Here we look at 8 crystals that contain oxygen. Their effective electron mass and minimum direct gap were calculated with PBE+D3, using Quantum ESPRESSO 7.5, and are collected in the table. Before these calculations, the structures were relaxed with a different method, PBEsol.

| crystal | structure | electron mass (mₑ) | minimum direct gap (eV) |
|---|---|---|---|
| Mg2SiO4 | spinel | 0.39 | 5.08 |
| Li5SbO5 | C2/m | 0.55 | 3.46 |
| AlInO3 | R3m | 0.27 | 2.49 |
| Mg2SnO4 | spinel | 0.27 | 2.11 |
| KLaSn2O6 | I-42m | 0.33 | 1.75 |
| Li5SbO | F-43m | 0.13 | 0.82 |
| Li5PO | F-43m | 0.16 | 0.74 |
| Li5AsO | F-43m | 0.09 | 0.47 |

Crystals with a larger effective electron mass mostly have a larger minimum direct gap as well. A case that runs against it is KLaSn2O6, whose effective electron mass of 0.33 mₑ exceeds the 0.27 mₑ of AlInO3, while its minimum direct gap of 1.75 eV is smaller than the value for AlInO3, 2.49 eV.